What you see in the table are the band gaps of 10 crystals of space group P3m1 that contain sulfur, calculated with PBE using FLEUR MaX-R8.1. The geometry of each crystal comes from an earlier relaxation with LDA. We didn't compute the mean atomic mass. It is set by the formula of each crystal.

```
crystal      band gap (eV)  mean atomic mass (u)
Zn5CdS6              1.860                  52.6
Pb3TeSeS             0.330                 143.4
Zn6SeS5              1.858                  52.6
Zn2SeS               1.656                  60.4
Hg2SeS               0.000                 128.1
Hg6SeS5              0.000                 120.2
Zn4SeS3              1.887                  54.6
Hg4SeS3              0.000                 122.2
Zn3CdTe2SeS          0.000                  84.3
Ge3TeSeS             0.283                  76.1
```

If we split the table, the 5 crystals that contain zinc average 1.452 eV in band gap, and the others average 0.123 eV. The band gap and the mean atomic mass mostly pull in opposite directions here. Where the band gap is larger, the mean atomic mass is usually lower. Not every pair fits. For Pb3TeSeS the band gap is 0.330 eV and for Zn3CdTe2SeS it is 0.000 eV, so Pb3TeSeS is ahead there. Its mean atomic mass, however, is higher: 143.4 u for Pb3TeSeS, 84.3 u for Zn3CdTe2SeS.